**Calculated transverse speed of sound, longitudinal speed of sound and elastic constant C12 for crystals of three elements**

We start from 18 crystals of three elements. For each of them the table gives the transverse speed of sound, longitudinal speed of sound and elastic constant C12, calculated at the PBE level with ABINIT 10.8.3.

\begin{tabular}{lrrr}
\hline
crystal & transverse speed of sound (km/s) & longitudinal speed of sound (km/s) & C12 (GPa) \\
\hline
Cs2HfCl6 (Fm-3m) & 1.1 & 2.0 & 6 \\
CsBaI3 (cubic perovskite) & 1.1 & 2.2 & 3 \\
CsPbI3 (cubic perovskite) & 1.2 & 2.3 & 5 \\
Rb2HfCl6 (Fm-3m) & 1.2 & 2.3 & 8 \\
AlInHg (half-Heusler) & 0.7 & 2.5 & 38 \\
K2HfCl6 (Fm-3m) & 1.4 & 2.6 & 9 \\
Ag2ClF (P4/mmm) & 1.0 & 3.0 & 41 \\
ScPtSb (half-Heusler) & 2.4 & 4.5 & 83 \\
ScPdSb (half-Heusler) & 2.5 & 4.8 & 76 \\
NaLiS (half-Heusler) & 2.5 & 5.3 & 18 \\
ScNiSb (half-Heusler) & 3.2 & 5.4 & 59 \\
NbFeSb (half-Heusler) & 3.1 & 5.6 & 93 \\
Li2ClF (P4/mmm) & 3.5 & 6.0 & 7 \\
ZnBeS2 (P-4m2) & 3.7 & 6.2 & 9 \\
ZrCoP (half-Heusler) & 3.5 & 6.5 & 105 \\
BaTiO3 (cubic perovskite) & 4.2 & 7.2 & 103 \\
MgGeN2 (P3m1) & 4.1 & 7.2 & 88 \\
GaB3P4 (P-43m) & 5.7 & 9.0 & 70 \\
\hline
\end{tabular}

The elastic constant C12 ranges from 3 GPa for CsBaI3 to 105 GPa for ZrCoP. Compare the longitudinal speed of sound with the elastic constant C12: where one is higher, the other is usually higher too. A counterexample is found in Li2ClF and Ag2ClF: 6.0 km/s against 3.0 km/s in longitudinal speed of sound, so Li2ClF has the higher longitudinal speed of sound, but 7 GPa against 41 GPa in elastic constant C12, so its elastic constant C12 is lower. ZnBeS2 and ScPtSb likewise do not follow the pattern, because ZnBeS2 combines the higher longitudinal speed of sound (6.2 km/s versus 4.5 km/s) with an elastic constant C12 that is lower (9 GPa versus 83 GPa). Split the table into the 3 crystals that contain caesium and the rest. The mean elastic constant C12 is 5 GPa in the first group and 54 GPa in the second. Along ScNiSb 59 GPa, ScPdSb 76 GPa, ScPtSb 83 GPa, where a single element is replaced by the next one down its group, the elastic constant C12 increases steadily.